The effective electron mass, elastic constant C12, transverse speed of sound and electronic permittivity of crystals that contain zinc

The table lists 6 crystals that contain zinc. For each one it gives the effective electron mass, elastic constant C12, transverse speed of sound and electronic permittivity. All values were calculated with PBEsol in VASP.

| crystal | structure | electron mass (mₑ) | C12 (GPa) | transverse speed of sound (km/s) | electronic relative permittivity |
|---|---|---|---|---|---|
| KZnF3 | cubic perovskite | 0.438 | 51.63 | 3.02 | 2.40 |
| ZnCdGe2O6 | R3 | 0.207 | 146.58 | 2.81 | 4.56 |
| Mg3Zn2CdS6 | P3m1 | 0.193 | 52.72 | 2.54 | 5.07 |
| Zn2CdS3 | I-4m2 | 0.149 | 37.28 | 2.45 | 6.21 |
| MgZn2Se2S | I-4m2 | 0.146 | 30.83 | 2.33 | 6.01 |
| Zn2SeS | P-4m2 | 0.129 | 33.83 | 2.55 | 6.71 |

Crystals with a higher electronic permittivity mostly have a smaller effective electron mass. The rule is not strict, though. Zn2CdS3 and MgZn2Se2S go against the trend. The electronic permittivity is 6.21 for Zn2CdS3 and 6.01 for MgZn2Se2S. But the effective electron mass is 0.149 mₑ for Zn2CdS3 and 0.146 mₑ for MgZn2Se2S, so it is larger for Zn2CdS3. KZnF3 has the largest effective electron mass in the table, at 0.438 mₑ. Zn2SeS has the smallest, at 0.129 mₑ. Whether all of these crystals can be made is a separate question. These calculations do not answer it. Some of the crystals are known only on paper.